## Crystals of space group Pnma: effective electron mass and volume per atom

For 9 crystals of space group Pnma we now have effective electron mass and volume per atom, calculated at the PBEsol level in GPAW. They are all in the table.

| crystal | electron mass (mₑ) | volume per atom (Å³) |
|---|---|---|
| MgGeO3 | 0.38 | 9.3 |
| Lu2S3 | 0.39 | 19.6 |
| LuScS3 | 0.91 | 20.6 |
| BaCl2 | 0.69 | 28.4 |
| Na2ZnBr4 | 0.35 | 29.5 |
| BaBr2 | 0.65 | 33.1 |
| CsPbBr3 | 0.65 | 36.7 |
| CsSrBr3 | 0.34 | 39.6 |
| RbBaI3 | 0.99 | 45.2 |

Of all crystals in the table, RbBaI3 has the largest volume per atom (45.2 Å³) and MgGeO3 the smallest volume per atom (9.3 Å³). There is no obvious pattern linking volume per atom to effective electron mass among these crystals. On average, the volume per atom is 34.7 Å³ for the 4 crystals that contain bromine and 24.6 Å³ for the others.